For 14 crystals of space group P4/mmm, the Fermi velocity, shear modulus and elastic constant C11 were calculated with LDA, using SIESTA 5.4.2. The results are given in the following table.

```
crystal  mean Fermi velocity (×10⁵ m/s)  shear modulus (GPa)  C11 (GPa)
HfNbC2                              7.1                  223     581.21
Zr2CN                               8.1                  192     512.35
RhW                                 7.8                  180     686.12
Zr2PC                               7.1                  126     347.37
NbIr                                6.5                  125     500.64
Al2NiRu                             5.4                  117     331.94
CuIr                                3.6                   80     419.35
Al2NiCu                             9.5                   80     229.59
TaNbGe2                             5.1                   65     253.68
HfTaSi2                             4.8                   63     238.62
YAlAs2                              6.0                   42     152.31
CdHgS2                              5.2                   36     139.85
HgCdSe2                             5.8                   33     124.31
HgCdTe2                             6.6                   26     101.97
```

Of all entries, HfNbC2 has the highest shear modulus (223 GPa) and HgCdTe2 the lowest (26 GPa). A higher shear modulus mostly goes together with a higher elastic constant C11 in this table.

Against the tendency, Al2NiRu shows a higher shear modulus than CuIr (117 GPa against 80 GPa) together with a lower elastic constant C11 (331.94 GPa against 419.35 GPa). The 3 crystals that contain carbon have a mean shear modulus of 180 GPa. The others have a mean of 77 GPa.